**Computed density, band gap and mean nearest-neighbour distance, crystals that contain arsenic**

The density, band gap and mean nearest-neighbour distance shown here were calculated for 7 crystals that contain arsenic with VASP at the HSE06+D3 level.

```
crystal	structure	density (g/cm³)	band gap (eV)	mean nearest-neighbour distance (Å)
SbAs3Te4Se2	Pm	6.20	0.5	2.763
Sb3As5Se12	Pm	5.39	1.0	2.481
As2Se3	C2/m	5.32	1.0	2.456
AsSe2	C2	4.68	1.9	2.366
AsNF2	Cmc2_1	3.38	5.0	1.705
AsCl3	R-3	2.19	5.1	2.185
AsPN2F4	Cm	2.96	6.0	1.604
```

The mean nearest-neighbour distance ranges from 1.604 Å for AsPN2F4 to 2.763 Å for SbAs3Te4Se2. Most crystals with a larger band gap have a smaller mean nearest-neighbour distance, with some exceptions. The trend does not always hold. AsCl3 has a larger band gap than AsNF2 (5.1 eV against 5.0 eV), yet its mean nearest-neighbour distance is larger: 2.185 Å compared with 1.705 Å.